Computed values of mean nearest-neighbour distance, band gap and density for crystals that contain aluminium

For 16 crystals that contain aluminium, the mean nearest-neighbour distance, band gap and density were calculated with PBE+D3(BJ), using ABINIT. The results are given in the table below. The column of mean atomic mass requires no calculation, as it is determined by the formula.

```
crystal,structure,mean atomic mass (u),mean nearest-neighbour distance (Å),band gap (eV),density (g/cm³)
LuAlO3,R3c,49.99,1.9533,5.02,8.162
Al4PN3,P-6m2,22.62,1.9520,0.97,2.180
Al2SeS,P-3m1,41.25,2.3816,1.21,2.983
Al3SbAs2,P3m1,58.76,2.4859,0.75,3.944
LuAlO3,R-3c,49.99,1.9600,5.00,8.212
AlHO2,Pnma,15.00,1.3707,5.92,3.378
AlBAsN,P-6m2,31.68,1.8762,0.00,3.525
AlBSbN,P-6m2,43.39,2.0026,0.00,4.463
Al4SeS3,P-3m1,35.38,2.3462,1.27,2.646
AlB2PN2,P-6m2,17.93,1.7266,0.18,2.303
Al4Te2SeS,P3m1,59.27,2.5166,0.92,3.705
AlGaSbP,Pmm2,62.36,2.4614,0.30,4.264
AlPS4,P-42c,31.03,2.1037,2.38,2.203
Al4SeS3,P-6m2,35.38,2.3462,1.27,2.646
AlB2N3,P-6m2,15.10,1.5935,0.00,2.331
AlPN2,P-6m2,21.49,1.8169,0.00,2.920
```

Although the mean nearest-neighbour distance of LuAlO3 (R3c) (1.9533 Å) is close to that of Al4PN3 (1.9520 Å), their band gap differs clearly: 5.02 eV against 0.97 eV. Within this table, the mean nearest-neighbour distance and the band gap appear to be unrelated. For the 3 crystals that contain oxygen, the band gap averages 5.31 eV. The other crystals average 0.71 eV.